For 15 crystals that contain tantalum, the Debye temperature, product of resistivity and mean free path and basal-plane Drude plasma energy were calculated with r2SCAN, using the unnamed plane-wave code, and the results are collected in the table. No calculation enters the mean atomic mass, which follows from the composition given by each formula.

\begin{tabular}{lrrrr}
\hline
crystal & elastic Debye temperature (K) & resistivity × mean free path (×10⁻¹⁶ Ω m²) & basal-plane Drude plasma energy (eV) & mean atomic mass (u) \\
\hline
TaSiC2 (P-4m2) & 431 & 10.8 & 5.030 & 58 \\
TiTaCN (P4/mmm) & 680 & 7.1 & 7.758 & 64 \\
TaMo2C2N (P-3m1) & 564 & 8.0 & 6.643 & 68 \\
ZrTaC2 (P4/mmm) & 644 & 10.0 & 6.345 & 74 \\
TaVC (P3m1) & 488 & 23.0 & 2.870 & 81 \\
Ta2MoN3 (P-6) & 505 & 12.8 & 4.162 & 83 \\
TiTaAlMo (P4mm) & 392 & 20.6 & 3.016 & 88 \\
TaW2C3 (P-6m2) & 596 & 14.2 & 4.783 & 97 \\
TaN (wurtzite) & 360 & 47.0 & 1.935 & 97 \\
TaNb2 (I4/mmm) & 251 & 4.6 & 8.497 & 122 \\
Ta3GaRu2 (P4/mmm) & 313 & 13.6 & 4.758 & 136 \\
TaWGe (P3m1) & 282 & 14.6 & 4.231 & 146 \\
TaCuW2 (P4mm) & 341 & 19.7 & 3.521 & 153 \\
Ta3Nb (P4/mmm) & 255 & 4.4 & 8.605 & 159 \\
Ta2Re3 (R-3m) & 377 & 9.2 & 6.213 & 184 \\
\hline
\end{tabular}

No crystal here exceeds TiTaCN in Debye temperature, which reaches 680 K, and none falls below TaNb2, which comes to 251 K. The Debye temperature and the mean atomic mass move mostly in opposite directions: a higher Debye temperature usually goes with a lower mean atomic mass. The Debye temperature of Ta2Re3 is higher than that of TaNb2, 377 K compared with 251 K, and still its mean atomic mass is higher: 184 u for Ta2Re3, 122 u for TaNb2.